### Elastic constant C12 and volume per atom of crystals of the CsCl type

Calculations with r2SCAN in the unnamed plane-wave code give the elastic constant C12 and volume per atom of the 10 crystals of the CsCl type listed here.

```
crystal,C12 (GPa),volume per atom (Å³)
ScAl,72.7,19.128
CdAu,105.0,18.843
MgAg,61.4,18.046
MoSb,109.4,18.027
ScRh,110.7,16.534
MnPd,155.0,15.041
FeSn,101.4,14.797
TiRu,116.5,14.418
ZnCu,129.0,12.436
GaNi,165.3,11.918
```

Of the crystals in the table, ScAl has the largest volume per atom at 19.128 Å³, and GaNi has the smallest, at 11.918 Å³. As a rule, a higher elastic constant C12 goes with a smaller volume per atom, though the pattern is not strict.

The trend does not hold everywhere. Compared with FeSn, MoSb has a higher elastic constant C12 (109.4 GPa against 101.4 GPa), but its volume per atom is larger (18.027 Å³ against 14.797 Å³). The same holds for MnPd and TiRu: although MnPd has a higher elastic constant C12, 155.0 GPa compared with 116.5 GPa, its volume per atom (15.041 Å³) is larger than that of TiRu (14.418 Å³).